Calculated ionisation energy and minimum direct gap for films that contain phosphorus

Calculated values only: ionisation energy and minimum direct gap of 6 films that contain phosphorus, obtained with GPAW at the PBE+D3 level. All calculations start from structures relaxed with LDA.

```
crystal               crystal structure                    film  ionisation energy (eV)  minimum direct gap (eV)
B5As2P3(110)                          –  8 Å, As at the surface                   5.176                    1.335
B5P3N2(110)                           –   8 Å, N at the surface                   5.013                    0.889
Al2Ga2In2As5P(11-20)                  –   8 Å, P at the surface                   5.156                    1.416
Al3AsP2(100)                       Imm2                   7.8 Å                   5.627                    1.609
InP(110)                    zinc blende                   8.2 Å                   5.149                    1.487
BP(110)                               –   8 Å, P at the surface                   5.636                    1.082
```

Plotted against each other, minimum direct gap and ionisation energy show no clear pattern for these crystals.